### Calculated shear modulus, bulk modulus and maximum zone-centre phonon frequency without LO shift for crystals that contain nickel

Here I have collected shear modulus, bulk modulus and maximum zone-centre phonon frequency without LO shift for 7 crystals that contain nickel. All values were calculated with PET-OMat-S, using UPET 0.3.1.

| crystal | structure | shear modulus (GPa) | bulk modulus (GPa) | max. phonon at Γ, no LO shift (cm⁻¹) |
|---|---|---|---|---|
| Ba2VNiO6 | P4/mmm | 71 | 109.4 | 603.06 |
| Al6CoNiRu | Imm2 | 39 | 115.6 | 335.73 |
| Ti2V2NiSi3 | Pm | 80 | 160.0 | 441.45 |
| NiIrRuSi6 | Imm2 | 39 | 160.7 | 377.13 |
| FeCo6Ni | Pm | 88 | 173.8 | 277.05 |
| Co6NiCu | Pm | 85 | 180.7 | 282.06 |
| MnNi5Pt6 | P4/mmm | 93 | 222.9 | 264.69 |

There is a tendency for shear modulus and bulk modulus to go up together, with some exceptions. The tendency does not hold for Ba2VNiO6 and NiIrRuSi6. Although Ba2VNiO6 has the higher shear modulus, 71 GPa compared with 39 GPa, its bulk modulus of 109.4 GPa is lower than the 160.7 GPa of NiIrRuSi6.